Tin-doped crystals that contain magnesium: calculated change in volume per atom and distance to the site's neighbours

This table collects calculated change in volume per atom and distance to the site's neighbours for 10 tin-doped crystals that contain magnesium, obtained with PBEsol in VASP.

| crystal | crystal structure | defect | change in volume (%) | mean distance to neighbours (Å) |
|---|---|---|---|---|
| Mg5In | P-62m | Sn-doped, cell of 36 atoms | 0.3 | 3.173 |
| BaMgAgGe2 | I-4m2 | Sn-doped, cell of 25 atoms | 1.8 | 2.811 |
| MgAl2O4 | R3m | Sn-doped, cell of 28 atoms | 5.1 | 2.090 |
| MgSc6CdC2 | Fm-3m | Sn-doped, cell of 40 atoms | −0.8 | 3.177 |
| MgZn2CdO4 | R3m | Sn-doped, cell of 32 atoms | 0.5 | 2.151 |
| Mg | fcc | Sn-doped, cell of 27 atoms | 0.0 | 3.161 |
| MgAl2C2 | P-3m1 | Sn-doped, cell of 30 atoms | 3.2 | 2.209 |
| Mg2Hg | Pnma | Sn-doped, cell of 24 atoms | 1.9 | 3.052 |
| MgAlInO4 | R3m | Sn-doped, cell of 28 atoms | 4.8 | 2.066 |
| MgZnAl4O8 | F-43m | Sn-doped, cell of 28 atoms | 5.4 | 2.166 |

Among these crystals, the distance to the site's neighbours is largest for Sn-doped MgSc6CdC2 (3.177 Å) and smallest for Sn-doped MgAlInO4 (2.066 Å). Most crystals with a larger change in volume per atom show a smaller distance to the site's neighbours. Sn-doped MgAl2C2 has a larger change in volume per atom than Sn-doped MgZn2CdO4, 3.2 % against 0.5 %. Its distance to the site's neighbours is nevertheless larger, 2.209 Å against 2.151 Å. Crystals that contain oxygen, 4 in number, have a mean distance to the site's neighbours of 2.118 Å, while the rest average 2.930 Å.